The lattice parameter c, maximum zone-centre phonon frequency without LO shift and volume per atom of crystals with the rutile structure

The table below lists the lattice parameter c, maximum zone-centre phonon frequency without LO shift and volume per atom of 12 crystals with the rutile structure, all of which were calculated with PET-OMAD-S in UPET 0.3.1.

```
crystal  c (Å)  max. phonon at Γ, no LO shift (cm⁻¹)  volume per atom (Å³)
SrBr2    4.643                                142.77                 38.00
PbBr2    4.524                                144.38                 37.46
SnBr2    4.332                                141.49                 35.35
CaBr2    4.328                                205.20                 32.67
HfO2     3.201                                772.61                 12.38
SnO2     3.212                                723.93                 12.18
NbO2     2.878                                650.17                 11.67
ZnF2     3.131                                501.87                 11.63
RuO2     3.101                                710.96                 10.29
RhO2     3.078                                729.85                 10.25
VO2      2.746                                689.93                  9.50
BeH2     2.301                               1704.77                  5.57
```

In most cases, the crystals whose volume per atom is larger are also those whose lattice parameter c is larger. Against this trend, NbO2 combines a larger volume per atom than RuO2 (11.67 Å³ versus 10.29 Å³) with a lattice parameter c that is smaller (2.878 Å versus 3.101 Å). On average, the volume per atom is 35.87 Å³ among the 4 crystals that contain bromine, compared with 10.43 Å³ among the rest of the table. The largest volume per atom in the table belongs to SrBr2 (38.00 Å³), and the smallest to BeH2 (5.57 Å³).